# Density, formation energy and net spin moment per atom of crystals of three elements

This data set holds 7 crystals of three elements with their density, formation energy and net spin moment per atom, all calculated with PBEsol using VASP 6.6.1.

```
crystal            density (g/cm³)  formation energy (eV/atom)  net moment per atom (μB)
GaNiPt6 (P4/mmm)            18.795                       -0.23                     0.000
Fe2SnPb (P-6m2)             10.101                        0.13                     0.955
Fe6NiGe (P4/mmm)             8.627                       -0.04                     1.766
MnGaNi (P6_3/mmc)            8.359                       -0.26                     1.049
Sr2VO4 (I4/mmm)              5.347                       -2.89                     0.117
Mg3FeO4 (Pm-3m)              4.248                       -2.31                     0.490
NaNiO2 (P6_3/mmc)            4.060                       -0.87                     0.245
```

At the two ends of the range of density stood GaNiPt6 with 18.795 g/cm³ and NaNiO2 with 4.060 g/cm³. A higher formation energy tended to go with a higher density in this table. Not every pair followed it. NaNiO2 had a higher formation energy than Sr2VO4 (-0.87 eV/atom against -2.89 eV/atom), but a density of 4.060 g/cm³, which was lower than the 5.347 g/cm³ of Sr2VO4. Averaged over the 3 crystals that contain oxygen, the density was 4.552 g/cm³. For the remaining crystals the mean was 11.471 g/cm³.